## Films with (110) faces: electron affinity, ionisation energy, mean nearest-neighbour distance and band gap

The following table holds calculated electron affinity, ionisation energy, mean nearest-neighbour distance and band gap for 15 films with (110) faces. We run all calculations with r2SCAN in the unnamed code.

```json
[
  {"crystal": "KNaSe(110)", "crystal structure": "half-Heusler", "film": "5.2 Å", "electron affinity (eV)": 1.32, "ionisation energy (eV)": 3.75, "mean nearest-neighbour distance (Å)": 2.970, "band gap (eV)": 2.4},
  {"crystal": "HfNiGe(110)", "crystal structure": "half-Heusler", "film": "8.2 Å", "electron affinity (eV)": 3.97, "ionisation energy (eV)": 4.15, "mean nearest-neighbour distance (Å)": 2.442, "band gap (eV)": 0.2},
  {"crystal": "GaAlN2(110)", "crystal structure": "–", "film": "8 Å, Al at the surface", "electron affinity (eV)": 2.98, "ionisation energy (eV)": 4.44, "mean nearest-neighbour distance (Å)": 2.039, "band gap (eV)": 1.5},
  {"crystal": "InSb(110)", "crystal structure": "zinc blende", "film": "13.7 Å", "electron affinity (eV)": 3.94, "ionisation energy (eV)": 4.74, "mean nearest-neighbour distance (Å)": 2.826, "band gap (eV)": 0.8},
  {"crystal": "CdSiBi2(110)", "crystal structure": "I-42d", "film": "4.6 Å", "electron affinity (eV)": 4.20, "ionisation energy (eV)": 4.74, "mean nearest-neighbour distance (Å)": 2.658, "band gap (eV)": 0.5},
  {"crystal": "Sr2HfSiO6(110)", "crystal structure": "Fm-3m", "film": "5.5 Å", "electron affinity (eV)": 2.84, "ionisation energy (eV)": 4.86, "mean nearest-neighbour distance (Å)": 1.915, "band gap (eV)": 2.0},
  {"crystal": "AlWO4(110)", "crystal structure": "C2/m", "film": "4.8 Å", "electron affinity (eV)": 3.84, "ionisation energy (eV)": 5.14, "mean nearest-neighbour distance (Å)": 1.830, "band gap (eV)": 1.3},
  {"crystal": "CdGeAs2(110)", "crystal structure": "I-42d", "film": "8.4 Å", "electron affinity (eV)": 4.40, "ionisation energy (eV)": 5.22, "mean nearest-neighbour distance (Å)": 2.460, "band gap (eV)": 0.8},
  {"crystal": "BAs(110)", "crystal structure": "zinc blende", "film": "11.8 Å", "electron affinity (eV)": 4.89, "ionisation energy (eV)": 5.31, "mean nearest-neighbour distance (Å)": 2.043, "band gap (eV)": 0.4},
  {"crystal": "Ba2YNbO6(110)", "crystal structure": "Fm-3m", "film": "8.9 Å", "electron affinity (eV)": 2.76, "ionisation energy (eV)": 5.50, "mean nearest-neighbour distance (Å)": 2.153, "band gap (eV)": 2.7},
  {"crystal": "Cd2SeS(110)", "crystal structure": "P4/mmm", "film": "5.5 Å", "electron affinity (eV)": 4.41, "ionisation energy (eV)": 5.52, "mean nearest-neighbour distance (Å)": 2.675, "band gap (eV)": 1.1},
  {"crystal": "TlPbI3(110)", "crystal structure": "Cmcm", "film": "13.1 Å", "electron affinity (eV)": 3.49, "ionisation energy (eV)": 6.18, "mean nearest-neighbour distance (Å)": 3.181, "band gap (eV)": 2.7},
  {"crystal": "BeO(110)", "crystal structure": "P4_2/mnm", "film": "11.4 Å", "electron affinity (eV)": 1.33, "ionisation energy (eV)": 7.45, "mean nearest-neighbour distance (Å)": 1.583, "band gap (eV)": 6.1},
  {"crystal": "HfO2(110)", "crystal structure": "P4_2/mnm", "film": "13.8 Å", "electron affinity (eV)": 3.39, "ionisation energy (eV)": 7.66, "mean nearest-neighbour distance (Å)": 2.011, "band gap (eV)": 4.3},
  {"crystal": "GeO2(110)", "crystal structure": "rutile", "film": "15.7 Å", "electron affinity (eV)": 5.95, "ionisation energy (eV)": 8.15, "mean nearest-neighbour distance (Å)": 1.851, "band gap (eV)": 2.2}
]
```

For band gap, the values run between 0.2 eV for HfNiGe(110) and 6.1 eV for BeO(110). The table shows a tendency for band gap to fall where electron affinity rises. Compare GeO2(110) with InSb(110): GeO2(110) has the larger electron affinity, 5.95 eV against 3.94 eV, while its band gap of 2.2 eV is larger than the 0.8 eV of InSb(110). With 1.32 eV and 1.33 eV, KNaSe(110) and BeO(110) hardly differ in electron affinity. Their band gaps, 2.4 eV and 6.1 eV, differ clearly. For the 6 crystals that contain oxygen, the mean band gap is 3.1 eV. For all others it is 1.2 eV.